We ran PBE calculations in VASP for 12 crystals of space group Amm2 that contain sulfur. The table shows the resulting band gap and maximum atomic spin moment.

```
crystal	band gap (eV)	max. spin moment of an atom (μB)
Mn2SeSO8	0.811	4.51
MnCd3S4	0.550	4.29
Cd3CoS4	0.326	2.34
Cd3CoSeS3	0.307	2.35
Cd3CoSe2S2	0.269	2.32
MgFeS2O8	0.216	3.61
MnFeS2O8	0.196	4.54
Cd3CoSe3S	0.162	2.34
TaVS5	0.000	1.05
Fe8Te6SeS	0.000	1.93
Cu2SeSO8	0.000	0.64
Cd3NiS4	0.000	1.26
```

The band gap and the maximum atomic spin moment mostly go together: a larger band gap usually means a larger maximum atomic spin moment. Cd3CoS4 and MnFeS2O8 break the trend. With 0.326 eV, the band gap of Cd3CoS4 is larger than the 0.196 eV of MnFeS2O8. The maximum atomic spin moment of Cd3CoS4 is smaller, though: 2.34 μB against 4.54 μB. The mean band gap is 0.519 eV for the 3 crystals that contain manganese and 0.142 eV for the rest.